### Computed values of effective electron mass and band gap for crystals that contain sulfur

The following table gives 6 crystals that contain sulfur together with their effective electron mass and band gap, as obtained from LDA calculations run in VASP. Keep in mind that a different method, PBEsol, was used to relax the crystal structures before these calculations were done. Do not mistake the mean atomic mass for a computed property, because it comes straight from the formula of each crystal.

| crystal | structure | mean atomic mass (u) | electron mass (mₑ) | band gap (eV) |
|---|---|---|---|---|
| PtSnS4 | Imma | 74 | 0.42 | 0.58 |
| Zn3HgS4 | Cm | 66 | 0.12 | 1.04 |
| Ba2Hf7S16 | R-3 | 81 | 1.64 | 1.38 |
| MgAl2Se2S2 | I4_1md | 43 | 0.37 | 1.67 |
| Y4S3O3 | Pnc2 | 50 | 0.91 | 2.39 |
| Y4SO5 | P2_12_12 | 47 | 0.74 | 2.89 |

Of all the crystals in the table, Y4SO5 has the largest band gap, at 2.89 eV, and PtSnS4 the smallest band gap, at 0.58 eV. As a rule, though not without exceptions, the crystals whose band gap is larger have a lower mean atomic mass. Ba2Hf7S16 and PtSnS4 are an example that does not fit. Although the band gap of Ba2Hf7S16 is larger (1.38 eV, versus 0.58 eV for PtSnS4), its mean atomic mass is higher (81 u, versus 74 u).